Computed outward shift of the neighbours, maximum shift of a host atom and defect formation energy, point defects in crystals that contain titanium

We calculate the outward shift of the neighbours, maximum shift of a host atom and defect formation energy of 8 point defects in crystals that contain titanium with PBEsol, using VASP, and collect the results in the table below.

```
crystal    crystal structure                                                defect  mean outward shift of neighbours (Å)  max. shift of a host atom (Å)  defect formation energy (eV)
Zr2HfTiO8               Immm                   Hf-on-Zr antisite, cell of 36 atoms                                -0.016                          0.021                        -0.441
Ti4Nb3Al9             P4/mmm  Al vacancy (next to 8 Al and 4 Ti), cell of 31 atoms                                -0.004                          0.060                         1.380
TiN                NiAs type                           N vacancy, cell of 35 atoms                                 0.056                          0.117                         2.789
Ti3CrN4               P4/mmm                          Cr vacancy, cell of 31 atoms                                 0.067                          0.078                         0.685
HfTiO4              P2_12_12                          Ti vacancy, cell of 23 atoms                                 0.193                          0.369                        15.806
Ti3NbO8                 P2/m             O vacancy (site 2 of 4), cell of 23 atoms                                 0.257                          0.349                         5.349
HfTi3O8                 Cmmm             O vacancy (site 1 of 3), cell of 23 atoms                                 0.345                          0.457                         5.190
Ba2ZrTiO6               Amm2            O vacancy (next to 1 Ti), cell of 29 atoms                                 0.351                          0.357                         5.667
```

The defect formation energy ranges from -0.441 eV for the Hf-on-Zr antisite in Zr2HfTiO8 to 15.806 eV for the Ti vacancy in HfTiO4. As a rule, where the defect formation energy is higher, the maximum shift of a host atom is larger too. The tendency does not hold for the O vacancy in Ba2ZrTiO6 and the O vacancy in HfTi3O8. With 5.667 eV against 5.190 eV, the O vacancy in Ba2ZrTiO6 has the higher defect formation energy, yet its maximum shift of a host atom (0.357 Å) is smaller than that of the O vacancy in HfTi3O8 (0.457 Å). For the 5 crystals that contain oxygen, the mean defect formation energy is 6.314 eV. For all others it is 1.618 eV.